### Crystals of space group I-4m2 that contain arsenic: calculated minimum direct gap, lattice parameter a and effective hole mass

Using VASP 6.6.1 with r2SCAN+D3(BJ), we obtained the minimum direct gap, lattice parameter a and effective hole mass of 9 crystals of space group I-4m2 that contain arsenic, listed below. Unlike the other columns, the mean atomic mass follows from the composition.

| crystal | minimum direct gap (eV) | a (Å) | hole mass (mₑ) | mean atomic mass (u) |
|---|---|---|---|---|
| GaIn2As2P | 0.6 | 4.14 | 0.103 | 80.0 |
| AlGa4SbAs4 | 0.9 | 4.06 | 0.143 | 72.7 |
| AlGa4As4N | 0.7 | 3.85 | 0.156 | 62.0 |
| AlIn2As2P | 1.2 | 4.14 | 0.175 | 72.9 |
| AlGa4As4P | 1.5 | 3.96 | 0.178 | 63.7 |
| Al3Ga2As5 | 1.6 | 4.00 | 0.216 | 59.5 |
| Al4GaSb2As3 | 1.0 | 4.14 | 0.232 | 64.6 |
| Al4GaAs3P2 | 1.9 | 3.94 | 0.283 | 46.4 |
| RbCa2AsSe | 1.1 | 4.94 | 1.341 | 63.9 |

The minimum direct gap ranges from 0.6 eV for GaIn2As2P to 1.9 eV for Al4GaAs3P2. As a general tendency, the effective hole mass is larger in crystals whose minimum direct gap is larger. Al3Ga2As5 and RbCa2AsSe go against this trend: Al3Ga2As5 has the larger minimum direct gap of the two (1.6 eV against 1.1 eV), yet its effective hole mass is smaller (0.216 mₑ against 1.341 mₑ).